Longitudinal speed of sound and volume per atom: results for crystals of four elements

Below are 6 crystals of four elements with their longitudinal speed of sound and volume per atom. We computed them with vdW-DF3-opt1, using Quantum ESPRESSO 7.5. These results say nothing about whether all the crystals can be made. Some exist only in calculations.

```
crystal    structure  longitudinal speed of sound (km/s)  volume per atom (Å³)
SrMg2AsP        P3m1                                5.66                 23.68
CaMg2AsP        P3m1                                6.19                 22.02
HfMnIrGe       F-43m                                4.69                 14.53
LaMgNO        P4/mmm                                6.50                 15.22
Ba2TiSnO6      Fm-3m                                6.75                 13.39
TiMnIrGe       F-43m                                5.69                 13.20
```

Across the table, the longitudinal speed of sound ranges from 4.69 km/s for HfMnIrGe to 6.75 km/s for Ba2TiSnO6. There is no clear trend between longitudinal speed of sound and volume per atom among these crystals. SrMg2AsP and TiMnIrGe have nearly the same longitudinal speed of sound (5.66 km/s and 5.69 km/s). Their volume per atom differs clearly: 23.68 Å³ against 13.20 Å³.